### Crystals of space group Cm that contain oxygen and their calculated bulk modulus, Debye temperature and longitudinal speed of sound

The following table contains bulk modulus, Debye temperature and longitudinal speed of sound for 9 crystals of space group Cm that contain oxygen. The values were calculated with MACE 0.3.16 at the MACE-MPA-0 level. The mean atomic mass is not a result of the calculations but follows directly from the formula.

| crystal | mean atomic mass (u) | bulk modulus (GPa) | elastic Debye temperature (K) | longitudinal speed of sound (km/s) |
|---|---|---|---|---|
| LuYO3 | 62.4 | 124.9 | 377.4 | 5.12 |
| Ba3SrCu4O8 | 55.1 | 81.7 | 333.8 | 4.84 |
| Lu2NbAlO7 | 52.9 | 119.6 | 384.6 | 5.49 |
| LuNb2AlO8 | 43.0 | 146.4 | 442.9 | 6.47 |
| Cd2MoSiO7 | 41.9 | 86.8 | 349.6 | 5.16 |
| LuY3Si6N8O6 | 34.1 | 167.5 | 638.0 | 7.81 |
| LaY3Si6N8O6 | 32.6 | 164.8 | 648.0 | 8.03 |
| Mg2Zn3O5 | 32.5 | 124.3 | 459.0 | 6.45 |
| Na4SiGeO6 | 24.1 | 58.5 | 450.9 | 5.89 |

Where the longitudinal speed of sound is higher, the bulk modulus is, as a rule, higher too. This tendency is not followed by Na4SiGeO6 and LuYO3. Although Na4SiGeO6 has the higher longitudinal speed of sound (5.89 km/s against 5.12 km/s), its bulk modulus is lower (58.5 GPa against 124.9 GPa).